Results: heat capacity at 300 K, transverse speed of sound and bulk modulus for crystals that contain tellurium

The table below lists the heat capacity at 300 K, transverse speed of sound and bulk modulus of 15 crystals that contain tellurium, which I calculated with PET-OMAD-S in UPET 0.3.1.

```
crystal        structure  isobaric heat capacity at 300 K (J/(K·mol of atoms))  transverse speed of sound (km/s)  bulk modulus (GPa)
Rb2Te       antifluorite                                                    26                             1.338                12.4
K2Li2TeS            Imma                                                    24                             2.247                20.8
K4Li4TeS3           I4mm                                                    24                             2.542                25.0
Li8Te3S            Pm-3m                                                    23                             2.454                28.2
KCuTe           P6_3/mmc                                                    25                             2.072                31.0
Ba3SrTe4           Pm-3m                                                    25                             1.808                32.4
SrTe           rock salt                                                    25                             2.028                32.5
SrCa3Te4           Pm-3m                                                    25                             2.261                33.5
LuTlTe2             R-3m                                                    25                             1.432                33.6
Ba2TeS            P4/mmm                                                    26                             2.021                36.9
LiGa2CuTe4           I-4                                                    24                             1.803                40.5
Cd2TeSe              R3m                                                    24                             1.545                44.4
MgTe           rock salt                                                    24                             2.509                52.6
ZnBe3Te4           P-43m                                                    22                             2.594                55.4
Be2TeSe            I-42d                                                    20                             3.000                67.7
```

On the whole, the heat capacity at 300 K is lower where the transverse speed of sound is higher. I note KCuTe against Cd2TeSe as an exception: the transverse speed of sound is 2.072 km/s vs. 1.545 km/s, so the transverse speed of sound of KCuTe is higher, while its heat capacity at 300 K, 25 J/(K·mol of atoms), is higher than the 24 J/(K·mol of atoms) I get for Cd2TeSe. Of all entries, Be2TeSe comes out with the highest transverse speed of sound (3.000 km/s). The lowest transverse speed of sound is that of Rb2Te, at 1.338 km/s.